### A data brief on crystals of space group Cmcm: density and volume per atom

Listed here are 6 crystals of space group Cmcm together with their density and volume per atom. The values come from RPBE calculations run in VASP 6.6.1. Mean atomic masses are derived from the formulas and are not outputs of the calculations.

| crystal | density (g/cm³) | volume per atom (Å³) | mean atomic mass (u) |
|---|---|---|---|
| YSi | 4.39 | 22.1 | 58 |
| Ga | 5.79 | 20.0 | 70 |
| ScGe | 4.91 | 19.9 | 59 |
| Ge | 6.09 | 19.8 | 73 |
| Rh | 11.30 | 15.1 | 103 |
| B | 1.96 | 9.2 | 11 |

There is no clear connection between the density and the volume per atom of these crystals. Mean atomic mass divided by volume per atom gives the density. For mass in u and volume in Å³, a factor of 1.6605 converts this to g/cm³. The volume per atom ranges from 9.2 Å³ for B to 22.1 Å³ for YSi.